Calculated volume per atom, net spin moment per atom and density for crystals that contain lutetium

Here you will find 9 crystals that contain lutetium together with their volume per atom, net spin moment per atom and density. Every value comes from a PBE calculation run in VASP 6.6.1.

| crystal | volume per atom (Å³) | net moment per atom (μB) | density (g/cm³) |
|---|---|---|---|
| LuFe2O4 (C2/m) | 12.2 | 0.000 | 6.829 |
| LuCo6Ge6 (P6/mmm) | 13.4 | 0.000 | 9.164 |
| Lu2Ga8Fe (P4/mmm) | 17.7 | 0.000 | 8.233 |
| LuFe2B2 (I4/mmm) | 11.1 | 0.562 | 9.245 |
| LuMnRh2 (Heusler) | 16.4 | 1.099 | 11.052 |
| Lu2Ga8Co (P4/mmm) | 17.7 | 0.000 | 8.255 |
| Eu3LuCd2Hg2 (P-4m2) | 28.3 | 2.639 | 9.220 |
| LuFeBi2O6 (R3) | 14.2 | 0.500 | 8.719 |
| LuFeC2 (Amm2) | 11.6 | 0.265 | 9.099 |

With a density of 9.220 g/cm³ for Eu3LuCd2Hg2 and 9.099 g/cm³ for LuFeC2, the two are almost equal in density. Their net spin moment per atom values, 2.639 μB and 0.265 μB, are not. Looking at density and net spin moment per atom side by side, most crystals with a higher density also show a larger net spin moment per atom. The trend does not hold for LuCo6Ge6 and LuFeBi2O6. LuCo6Ge6 has a higher density than LuFeBi2O6 (9.164 g/cm³ and 8.719 g/cm³). Its net spin moment per atom of 0.000 μB is still smaller than the 0.500 μB of LuFeBi2O6. PBE usually gives volumes slightly larger than measured, so the densities here are likely slightly too low.